Films that contain zinc: mean nearest-neighbour distance, surface energy, ionisation energy and minimum direct gap

For 17 films that contain zinc we calculated the mean nearest-neighbour distance, surface energy, ionisation energy and minimum direct gap with LDA, using SIESTA. The results are collected in the table below.

| crystal | crystal structure | film | mean nearest-neighbour distance (Å) | surface energy (J/m²) | ionisation energy (eV) | minimum direct gap (eV) |
|---|---|---|---|---|---|---|
| Zn2TeSe(11-20) | R3m | 8.3 Å | 2.4616 | 0.454 | 5.66 | 1.883 |
| ZnSnSb2(11-20) | R3m | 4.4 Å | 2.6600 | 0.541 | 4.89 | 0.792 |
| ZnSnN2(11-20) | R3m | 3.4 Å | 1.9231 | 1.424 | 5.76 | 1.159 |
| ZnHg2Te2Se(100) | Imm2 | 4.4 Å | 2.5870 | 0.328 | 5.41 | 1.592 |
| ZnF2(001) | rutile | 4.7 Å | 1.8628 | 1.243 | 7.74 | 4.440 |
| MgZnSe2(10-10) | P6_3mc | 7.2 Å | 2.4269 | 0.573 | 6.10 | 2.085 |
| ZnSe(11-20) | wurtzite | 6.0 Å | 2.3958 | 0.575 | 6.06 | 2.579 |
| MgZnO2(010) | Cm | 4.9 Å | 1.8947 | 1.659 | 5.68 | 2.287 |
| CaZn2Sb2(11-20) | P-3m1 | 8.8 Å | 2.7264 | 0.689 | 4.04 | 0.884 |
| ZnHgTeSe(11-20) | P3m1 | 8.5 Å | 2.5256 | 0.243 | 5.42 | 1.474 |
| Zn2CdHg3Te6(010) | Cm | 20.1 Å | 2.6792 | 0.345 | 5.08 | 0.822 |
| ZnSiO3(100) | C2/m | 17.6 Å | 1.7922 | 2.042 | 6.80 | 1.814 |
| Zn2SeS(11-20) | R3m | 7.9 Å | 2.3052 | 0.643 | 6.02 | 2.452 |
| ZnSiN2(11-20) | P3m1 | 6.1 Å | 1.7470 | 1.649 | 5.57 | 1.497 |
| ZnO(100) | P4_2/mnm | 5.5 Å | 1.8515 | 1.015 | 5.66 | 1.770 |
| BaZnAsF(100) | P4/nmm | 6.3 Å | 2.4807 | 0.918 | 3.48 | 0.979 |
| ZnTe(110) | zinc blende | 6.6 Å | 2.5888 | 0.505 | 5.31 | 2.002 |

- The minimum direct gap and the ionisation energy broadly increase together across the table.
- The comparison of ZnTe(110) with ZnSnN2(11-20) runs counter to this trend. Although ZnTe(110) has the larger minimum direct gap of the two (2.002 eV against 1.159 eV), its ionisation energy is lower (5.31 eV against 5.76 eV).
- At 4.440 eV, the minimum direct gap of ZnF2(001) is the largest in the set. The smallest value, 0.792 eV, belongs to ZnSnSb2(11-20).